For 6 point defects in crystals that contain germanium, the gap between filled and empty levels and maximum atomic spin moment were calculated with PW91 in GPAW and are given in the table. All structures had been relaxed with PBEsol before the values were calculated.

```
crystal    crystal structure                                      defect  gap between filled and empty levels (eV)  max. spin moment of an atom (μB)
SiGeSn2O8               Cmm2  Sn vacancy (site 2 of 2), cell of 23 atoms                                      0.00                             0.380
MgGeO3                   R-3                Mg vacancy, cell of 39 atoms                                      0.02                             0.179
ZnCu2GeS4              I-42m                Ge vacancy, cell of 31 atoms                                      0.00                             0.000
GeSn3O8                 Pmmm            F interstitial, cell of 25 atoms                                      1.02                             0.422
Si3GeO8                   C2  Si vacancy (site 1 of 2), cell of 23 atoms                                      1.09                             0.587
Si2GeN4                   Pm                   C-doped, cell of 28 atoms                                      0.49                             0.241
```

- The gap between filled and empty levels mostly increases along with the maximum atomic spin moment.
- This does not hold for the Sn vacancy in SiGeSn2O8 and the Mg vacancy in MgGeO3. The maximum atomic spin moment of the Sn vacancy in SiGeSn2O8 is larger, 0.380 μB against 0.179 μB, while its gap between filled and empty levels is smaller, 0.00 eV against 0.02 eV.
- The largest maximum atomic spin moment in the table is found for the Si vacancy in Si3GeO8 (0.587 μB), the smallest for the Ge vacancy in ZnCu2GeS4 (0.000 μB).